# Calculated distance to the site's neighbours, maximum atomic spin moment, maximum gap near the Fermi level and change in volume per atom for point defects in crystals that contain aluminium

Below are the distance to the site's neighbours, maximum atomic spin moment, maximum gap near the Fermi level and change in volume per atom for 7 point defects in crystals that contain aluminium, calculated with PBE as implemented in Quantum ESPRESSO 7.5.

```
crystal      crystal structure                      defect  mean distance to neighbours (Å)  max. spin moment of an atom (μB)  max. gap near the Fermi level (eV)  change in volume (%)
ScAlCl6                    R-3  Ge-doped, cell of 32 atoms                            2.480                              0.20                               1.532                   1.7
AlGaIn2O6                P-6m2   P-doped, cell of 30 atoms                            2.279                              0.29                               0.487                   4.6
Al3InO6                     R3  Hg-doped, cell of 40 atoms                            2.274                              0.15                               2.489                   4.4
YAlO3                      R32                     16.7% N                            2.116                              0.55                               2.668                   2.3
VAl3O6                      R3  Ti-doped, cell of 40 atoms                            2.004                              1.65                               3.020                   0.4
LiAlO2                P4_12_12                     6.25% N                            1.987                              0.56                               2.899                   1.2
RbKAl2Ge2O8                 P3                     12.5% H                            1.973                              0.10                               2.114                   6.4
```

The maximum atomic spin moment spans from 0.10 μB for RbKAl2Ge2O8 with 12.5% H up to 1.65 μB for Ti-doped VAl3O6. As a rough rule in this table, the maximum atomic spin moment is smaller for crystals whose change in volume per atom is larger, although not every pair follows it. This does not hold for P-doped AlGaIn2O6 and Ge-doped ScAlCl6: the change in volume per atom of P-doped AlGaIn2O6 is larger (4.6 % compared with 1.7 %), but its maximum atomic spin moment is larger, 0.29 μB against 0.20 μB.